### Table of calculated elastic constant C33 and elastic constant C13: crystals of space group R32

For 8 crystals of space group R32, the elastic constant C33 and elastic constant C13 were calculated with MACE-MPA-0, using MACE. The results are given in the table below.

| crystal | C33 (GPa) | C13 (GPa) |
|---|---|---|
| AlGaO3 | 372.6 | 123.17 |
| LuAl2BO6 | 283.2 | 50.90 |
| ScGa3B4O12 | 234.8 | 82.71 |
| Ta3Nb3Pb2 | 219.9 | 121.82 |
| YGaO3 | 211.8 | 112.15 |
| YInO3 | 180.8 | 102.07 |
| ZrCdO3 | 171.0 | 86.37 |
| YTlO3 | 142.7 | 93.17 |

The elastic constant C13 ranges from 50.90 GPa for LuAl2BO6 to 123.17 GPa for AlGaO3. Knowing the elastic constant C13 of a crystal in this table says little about its elastic constant C33.